Table of gap between filled and empty levels and substitution energy for point defects in crystals that contain silver

For 12 point defects in crystals that contain silver, the table gives the gap between filled and empty levels and substitution energy as calculated with r2SCAN in VASP.

```json
[
  {"crystal": "Cu2AgPS4", "crystal structure": "Pmn2_1", "defect": "Br-doped, cell of 32 atoms", "gap between filled and empty levels (eV)": 0.296, "substitution energy (eV)": 0.9},
  {"crystal": "ZnAg2GeTe4", "crystal structure": "I-4", "defect": "Ga-doped, cell of 32 atoms", "gap between filled and empty levels (eV)": 0.000, "substitution energy (eV)": -0.6},
  {"crystal": "AlAgTe2", "crystal structure": "I-42d", "defect": "Zn-doped, cell of 32 atoms", "gap between filled and empty levels (eV)": 0.000, "substitution energy (eV)": 0.9},
  {"crystal": "Ag2CO3", "crystal structure": "P2_1/m", "defect": "Si-doped, cell of 36 atoms", "gap between filled and empty levels (eV)": 0.635, "substitution energy (eV)": -3.4},
  {"crystal": "CuAgHgSiSe4", "crystal structure": "I-4", "defect": "Zn-doped, cell of 32 atoms", "gap between filled and empty levels (eV)": 0.290, "substitution energy (eV)": -0.8},
  {"crystal": "In5AgSe4S4", "crystal structure": "P-42m", "defect": "Al-doped, cell of 28 atoms", "gap between filled and empty levels (eV)": 0.656, "substitution energy (eV)": -0.9},
  {"crystal": "GaAgO2", "crystal structure": "R-3m", "defect": "Al-doped, cell of 52 atoms", "gap between filled and empty levels (eV)": 1.156, "substitution energy (eV)": -3.1},
  {"crystal": "AgBC4N4", "crystal structure": "P-43m", "defect": "Se-doped, cell of 40 atoms", "gap between filled and empty levels (eV)": 0.000, "substitution energy (eV)": 2.9},
  {"crystal": "ZnAg2SiS4", "crystal structure": "Pc", "defect": "Cu-doped, cell of 32 atoms", "gap between filled and empty levels (eV)": 0.000, "substitution energy (eV)": 1.6},
  {"crystal": "In2Ag2Se3S", "crystal structure": "C2", "defect": "O-doped, cell of 32 atoms", "gap between filled and empty levels (eV)": 0.411, "substitution energy (eV)": -0.6},
  {"crystal": "In4CuAg3Te8", "crystal structure": "P-4", "defect": "Tl-doped, cell of 32 atoms", "gap between filled and empty levels (eV)": 0.273, "substitution energy (eV)": 0.8},
  {"crystal": "AlAgS2", "crystal structure": "I-42d", "defect": "Ti-doped, cell of 32 atoms", "gap between filled and empty levels (eV)": 0.591, "substitution energy (eV)": 0.1}
]
```

As a tendency, crystals whose gap between filled and empty levels is larger have a lower substitution energy. A counterexample is Br-doped Cu2AgPS4, whose gap between filled and empty levels of 0.296 eV is larger than the 0.000 eV of Ga-doped ZnAg2GeTe4, while its substitution energy, 0.9 eV, is higher than the −0.6 eV found for Ga-doped ZnAg2GeTe4. Also contrary to the tendency, Ti-doped AlAgS2 has a larger gap between filled and empty levels than Zn-doped CuAgHgSiSe4, 0.591 eV compared with 0.290 eV, while its substitution energy, at 0.1 eV, is higher than the −0.8 eV found for Zn-doped CuAgHgSiSe4. Averaged over the 3 crystals that contain tellurium, the gap between filled and empty levels is 0.091 eV, against 0.448 eV for the rest.

Each defect is neutral, and its energy refers to exchange of atoms with the pure elements.